**On the bulk modulus and density of crystals of space group Imm2**

Set out below are the bulk modulus and density of 13 crystals of space group Imm2. Every value was calculated with SevenNet, using SevenNet-l3i5.

| crystal | bulk modulus (GPa) | density (g/cm³) |
|---|---|---|
| CoNiCu | 220.5 | 9.17 |
| CrPd3Rh5 | 208.8 | 11.28 |
| SiGe | 78.0 | 3.81 |
| HfSiGeSnO8 | 218.2 | 6.79 |
| Zr2HfTaMo2 | 166.6 | 10.38 |
| AlB2P3 | 152.3 | 2.84 |
| Ga4InSb5 | 26.7 | 5.38 |
| CoNiPtSi6 | 150.3 | 6.34 |
| Ca2MgPdPt | 65.3 | 5.92 |
| Mg5TeSe2S2 | 44.8 | 2.95 |
| Zn3Cu2O5 | 124.9 | 5.50 |
| CoNiPt | 231.8 | 13.81 |
| Ta4Si7Ge | 239.3 | 9.35 |

- At 13.81 g/cm³, the density of CoNiPt is the highest in the table, whereas that of AlB2P3, at 2.84 g/cm³, is the lowest.
- Taken as a whole, the table shows the bulk modulus increasing with the density, albeit not in every case.
- Compare Ca2MgPdPt with AlB2P3. With 5.92 g/cm³ against 2.84 g/cm³, Ca2MgPdPt has a higher density, yet its bulk modulus of 65.3 GPa is lower than the 152.3 GPa of AlB2P3.
- Likewise, CrPd3Rh5 has a higher density than CoNiCu (11.28 g/cm³ and 9.17 g/cm³ respectively), but the bulk modulus of CrPd3Rh5, at 208.8 GPa, is lower than that of CoNiCu, at 220.5 GPa.
- If one separates the 3 crystals that contain cobalt from the others, the mean density is 9.77 g/cm³ in the first group and 6.42 g/cm³ in the second.